The following 9 crystals of space group C2/m were calculated with EAM in LAMMPS, and the table reports their shear modulus, longitudinal speed of sound and mean nearest-neighbour distance. The mean atomic mass column follows from the formula of each crystal and is included for reference.

```
crystal,mean atomic mass (u),shear modulus (GPa),longitudinal speed of sound (km/s),mean nearest-neighbour distance (Å)
Al4Ni3,41,42.0,6.27,2.40
FeAu3,162,42.7,3.66,2.75
FeCo3,58,51.5,5.20,2.51
CoNi4,59,80.8,5.68,2.49
Fe3Ni2Pt,80,46.5,4.41,2.50
Mg2Ag5,84,18.9,3.73,2.93
Ni2AgAu,106,36.6,3.90,2.68
Mg,24,18.6,5.91,3.18
Fe7Ni,56,77.0,6.00,2.44
```

The highest shear modulus in the table belongs to CoNi4 (80.8 GPa), and the lowest to Mg (18.6 GPa). There is a general tendency for the shear modulus to decrease as the mean nearest-neighbour distance increases, with some departures from it.

A case that does not fit is the comparison of FeCo3 (mean nearest-neighbour distance 2.51 Å, shear modulus 51.5 GPa) with Al4Ni3 (mean nearest-neighbour distance 2.40 Å, shear modulus 42.0 GPa), where the larger mean nearest-neighbour distance is accompanied by a higher shear modulus. The 5 crystals that contain nickel have a mean shear modulus of 56.6 GPa, compared with 32.9 GPa for the others. Although their mean nearest-neighbour distances are almost equal, at 2.51 Å and 2.49 Å, FeCo3 and CoNi4 differ markedly in shear modulus: 51.5 GPa against 80.8 GPa.